## Volume per atom and density of crystals that contain iron

The values below are calculated, not measured. They give the volume per atom and density of 11 crystals that contain iron, from MACE-MPA-0 runs in MACE. The mean atomic mass comes from the formula alone, not from the calculations.

```
crystal          mean atomic mass (u)  volume per atom (Å³)  density (g/cm³)
Li3FeN2 (Ibam)                  17.45                   9.3             3.12
FeCoSi4 (Fd-3m)                 37.85                  13.0             4.83
FeP2 (Pnnm)                     39.26                  12.6             5.18
FeCl2 (rutile)                  42.25                  22.3             3.15
InFeO3 (R3c)                    43.73                  11.9             6.12
VFe (CsCl type)                 53.39                  11.9             7.48
Fe2Co (Fmmm)                    56.87                  11.7             8.07
FeCo (Imma)                     57.39                  11.6             8.20
FeCo5 (P-62m)                   58.42                  11.1             8.70
FeNi2Rh (F-43m)                 69.04                  12.3             9.30
FeSe2 (Pa-3)                    71.26                  15.9             7.43
```

The table shows a trend. When the mean atomic mass is higher, the density is mostly higher too. Among the departures from this tendency is FeSe2. Its mean atomic mass of 71.26 u exceeds the 57.39 u of FeCo, whereas its density (7.43 g/cm³) is lower than the 8.20 g/cm³ found for FeCo. Compared with FeCo, the crystal FeSe2 has heavier atoms. It is still less dense. The whole reason lies in the volume per atom, which is 15.9 Å³ for FeSe2 and only 11.6 Å³ for FeCo. Density is the mean atomic mass divided by that volume. FeNi2Rh has the highest density in the table, 9.30 g/cm³. Li3FeN2 has the lowest, 3.12 g/cm³.